Density and mean nearest-neighbour distance of crystals of two elements

The calculations cover 9 crystals of two elements. They were run with PBEsol in VASP. The table collects the resulting density and mean nearest-neighbour distance. The column for mean atomic mass comes from the chemical formula alone.

```
crystal	structure	density (g/cm³)	mean atomic mass (u)	mean nearest-neighbour distance (Å)
MgH2	fluorite	1.66	9	2.0435
SiGe	P2_1	4.41	50	2.4079
EuAl4	I4/mmm	4.23	52	2.7125
CrCo	P4/mmm	8.84	55	2.4428
SnP2	Pa-3	4.81	60	2.3195
ScRu	CsCl type	7.62	73	2.7441
NbAs2	Pa-3	6.47	81	2.5727
SbAs	P2/m	6.32	98	2.6356
NiW4	Fmmm	17.94	159	2.5901
```

A higher density usually means a higher mean atomic mass in this table. The link is a tendency, not an exact one. CrCo and SbAs do not fit the tendency. CrCo has a higher density (8.84 g/cm³, against 6.32 g/cm³ for SbAs). Its mean atomic mass is lower all the same (55 u, against 98 u). The less dense crystal here is SbAs. This holds although its atoms are heavier. Its volume per atom is 25.831 Å³. For CrCo, the volume per atom is only 10.417 Å³. The extra room more than cancels the extra mass. The range of the density runs from 1.66 g/cm³ for MgH2 to 17.94 g/cm³ for NiW4.